This table contains 8 point defects in crystals that contain germanium and their defect formation energy, outward shift of the neighbours and maximum shift of a host atom, each calculated with PET-MAD-S 1.6 in UPET 0.3.1.

| crystal | crystal structure | defect | defect formation energy (eV) | mean outward shift of neighbours (Å) | max. shift of a host atom (Å) |
|---|---|---|---|---|---|
| SiGe3Sn4 | P3m1 | Si vacancy, cell of 31 atoms | 0.3 | −0.5 | 1.97 |
| Si4Ge3Sn | Pmm2 | Ge vacancy (next to 2 Ge and 2 Sn), cell of 31 atoms | 1.8 | −0.4 | 0.46 |
| Si8GeSn3 | P31m | Si vacancy (next to 1 Ge and 3 Sn), cell of 35 atoms | 1.4 | −0.4 | 0.44 |
| Si4GeC3 | Amm2 | Si vacancy (next to 4 C), cell of 47 atoms | 3.7 | 0.4 | 0.41 |
| Si3GeSn2C4 | P3m1 | Si vacancy (next to 4 C), cell of 39 atoms | 5.5 | 0.3 | 0.36 |
| Si9Ge | Cm | Si vacancy (site 9 of 9), cell of 29 atoms | 3.9 | −0.2 | 0.35 |
| W3Si5Ge | Fmm2 | W vacancy (next to 3 Ge and 7 Si), cell of 26 atoms | 2.7 | 0.0 | 0.21 |
| Si3Ge3N8 | R-3m | Ge-on-Si antisite (6-fold site), cell of 28 atoms | 2.6 | 0.1 | 0.06 |

In most cases, a larger outward shift of the neighbours goes with a higher defect formation energy. The tendency does not hold for the Ge-on-Si antisite in Si3Ge3N8 and the Si vacancy in Si9Ge. The outward shift of the neighbours of the Ge-on-Si antisite in Si3Ge3N8 is larger, 0.1 Å against −0.2 Å, but its defect formation energy, 2.6 eV, is lower than that of the Si vacancy in Si9Ge, 3.9 eV. At 5.5 eV, the defect formation energy of the Si vacancy in Si3GeSn2C4 is the highest in the set. That of the Si vacancy in SiGe3Sn4, 0.3 eV, is the lowest.

All defects are neutral, and their energies refer to atoms exchanged with the pure elements.